**Band gaps of crystals of space group P3m1**

For 9 crystals of space group P3m1 I computed the band gaps with LAK in VASP, and the results are collected in the table below. The crystal structures were relaxed beforehand with rev-vdW-DF2. The mean atomic mass does not depend on the calculations at all, as it is fixed by the formula.

<table>
<tr><th>crystal</th><th>band gap (eV)</th><th>mean atomic mass (u)</th></tr>
<tr><td>CdIBr</td><td>2.86</td><td>106</td></tr>
<tr><td>ZrSnSe2S2</td><td>0.98</td><td>72</td></tr>
<tr><td>HfSnSe2S2</td><td>0.96</td><td>87</td></tr>
<tr><td>ZrHfSn2Se4S4</td><td>0.94</td><td>79</td></tr>
<tr><td>TiSnSe2S2</td><td>0.26</td><td>65</td></tr>
<tr><td>HfSi7Ge4C4</td><td>0.00</td><td>45</td></tr>
<tr><td>Zr2Si3GeC4</td><td>0.00</td><td>39</td></tr>
<tr><td>Ge3Sn2C3</td><td>0.00</td><td>61</td></tr>
<tr><td>Al2CuGeS5</td><td>0.00</td><td>39</td></tr>
</table>

- Crystals with a higher mean atomic mass tend to have a larger band gap as well, though the trend is not strict.
- This does not hold for HfSnSe2S2 and ZrSnSe2S2: the mean atomic mass of HfSnSe2S2 is higher (87 u compared with 72 u), but its band gap is smaller, 0.96 eV against 0.98 eV.
- For the 4 crystals that contain germanium, the mean band gap is 0.00 eV. The rest of the table averages 1.20 eV.
- For TiSnSe2S2 0.26 eV, ZrSnSe2S2 0.98 eV, HfSnSe2S2 0.96 eV there is no steady trend in the band gap as the group is descended.